This table contains calculated values of volume per atom, transverse speed of sound and longitudinal speed of sound for 13 crystals that contain hafnium. The calculations used MACE-MPA-0 and were carried out in MACE.

```
crystal              volume per atom (Å³)  transverse speed of sound (km/s)  longitudinal speed of sound (km/s)
HfTi2NbN4 (Pmm2)                   10.502                               3.7                               7.024
Hf2SiSnO8 (Cmm2)                   11.372                               3.7                               6.713
Hf3Si3N8 (R3)                      11.601                               3.2                               5.877
Hf5InN6 (C2/m)                     11.862                               2.8                               5.468
ZrHfN2 (P-6m2)                     11.957                               3.8                               6.589
HfSnO4 (Cmmm)                      12.694                               3.4                               6.279
Y4Hf2TiSnO14 (C2/m)                12.902                               3.9                               7.022
Hf2NbVO8 (C222)                    13.652                               2.5                               5.583
ZrHfCo4Si3Ge (Amm2)                13.777                               3.4                               6.155
MgZrHfO5 (Amm2)                    13.819                               3.2                               6.052
Ba3HfSn2O9 (Cmmm)                  14.713                               3.4                               5.902
CaHfSi2 (Amm2)                     19.343                               3.2                               5.495
Sc3Zr2HfFeTe2 (Pm)                 21.504                               2.3                               4.259
```

Transverse speed of sound ranges from 2.3 km/s for Sc3Zr2HfFeTe2 to 3.9 km/s for Y4Hf2TiSnO14. The data show a tendency for a higher transverse speed of sound to go with a higher longitudinal speed of sound. ZrHfN2 and HfTi2NbN4 deviate from this tendency. ZrHfN2 has the higher transverse speed of sound of the two (3.8 km/s against 3.7 km/s), yet its longitudinal speed of sound is lower than that of HfTi2NbN4 (6.589 km/s against 7.024 km/s). Splitting the table into the 4 crystals that contain tin and the remainder gives mean transverse speeds of sound of 3.6 km/s and 3.1 km/s, respectively. Synthesizability is outside the scope of these calculations, and some of the crystals exist only on paper.